Here we look at 20 point defects in crystals that contain copper. Their change in volume per atom and distance to the site's neighbours, given in the table, come from calculations with PET-MAD-S 1.6 carried out in UPET.

| crystal | crystal structure | defect | change in volume (%) | mean distance to neighbours (Å) |
|---|---|---|---|---|
| CaCu5 | P6/mmm | 25% Ta | -3.59 | 3.0137 |
| CuBiTeO | P4/nmm | P-doped, cell of 32 atoms | -2.32 | 2.3478 |
| Hf2Al3Cu | R-3m | Si-doped, cell of 24 atoms | -0.89 | 2.5928 |
| GaCuGe2O6 | R3 | Al-doped, cell of 40 atoms | -0.80 | 1.9313 |
| Cu3Sn | P6_3/mmc | In-doped, cell of 24 atoms | -0.36 | 2.7426 |
| Cu3Au3Sn2 | Amm2 | 8.33% Ag | -0.24 | 2.9123 |
| Zr6CuBi2 | P-62m | 5.56% Hf | -0.20 | 3.2190 |
| InCuSe2 | I-42d | 12.5% Cd | -0.17 | 2.6350 |
| Al9CuAg2 | P4/mmm | Zn-doped, cell of 48 atoms | -0.17 | 2.8135 |
| Cu2S | P4_32_12 | 12.5% P | -0.05 | 2.2616 |
| Mg6CuSb | Amm2 | 4.17% In | -0.05 | 3.1301 |
| Cu4Pd | P4_2/m | Li-doped, cell of 40 atoms | 0.10 | 2.6088 |
| ZrCuSiAs | P4/nmm | 25% Ge, +2% biaxial strain in the (001) plane | 0.29 | 2.7363 |
| Zn3Cu3P4 | P-43m | 6.25% S | 0.33 | 2.4561 |
| Al3Cu4 | R-3m | 8.33% Ge | 0.34 | 2.7182 |
| Cu3SbSe4 | I-42m | Br-doped, cell of 32 atoms | 0.63 | 2.6877 |
| Cu3AsSe4 | I-42m | Te-doped, cell of 32 atoms | 1.43 | 2.5612 |
| Al6Ni2CuPt | P3m1 | Sn-doped, cell of 30 atoms | 1.63 | 2.5459 |
| MgCu5S6 | Cm | 20% Al | 2.79 | 2.2803 |
| KZrCuS3 | Cmcm | Pb-doped, cell of 36 atoms | 4.28 | 2.6603 |

Sorting the crystals by change in volume per atom leaves the distance to the site's neighbours scattered, so within this table the two are not clearly related. Taking the 3 crystals that contain sulfur as one group, we find a mean change in volume per atom of 2.34 %, and for all other crystals -0.24 %. Of all the crystals in the table, Pb-doped KZrCuS3 has the largest change in volume per atom, 4.28 %, and CaCu5 with 25% Ta the smallest, -3.59 %.